**Mean nearest-neighbour distance, minimum optical phonon frequency and maximum zone-centre phonon frequency without LO shift for a set of crystals that contain tungsten**

The values of mean nearest-neighbour distance, minimum optical phonon frequency and maximum zone-centre phonon frequency without LO shift in this table are calculated, not measured. They come from optB86b-vdW runs in VASP 6.6.1 for 6 crystals that contain tungsten. The mean atomic mass is given for reference. It follows from the formula alone.

| crystal | structure | mean nearest-neighbour distance (Å) | min. optical phonon at Γ (cm⁻¹) | mean atomic mass (u) | max. phonon at Γ, no LO shift (cm⁻¹) |
|---|---|---|---|---|---|
| HfW2 | cubic Laves | 2.83 | 130 | 182.1 | 265.4 |
| WSe2 | P6_3/mmc | 2.55 | 22 | 113.9 | 300.7 |
| WMoSe2S2 | P-6m2 | 2.48 | 27 | 83.6 | 448.5 |
| WS2 | R3m | 2.42 | 293 | 82.7 | 428.2 |
| WS2 | P6_3/mmc | 2.42 | 26 | 82.7 | 433.2 |
| AgWO3 | cubic perovskite | 2.12 | 84 | 67.9 | 637.1 |

Of all entries, HfW2 shows the largest mean nearest-neighbour distance (2.83 Å). The smallest mean nearest-neighbour distance belongs to AgWO3 (2.12 Å).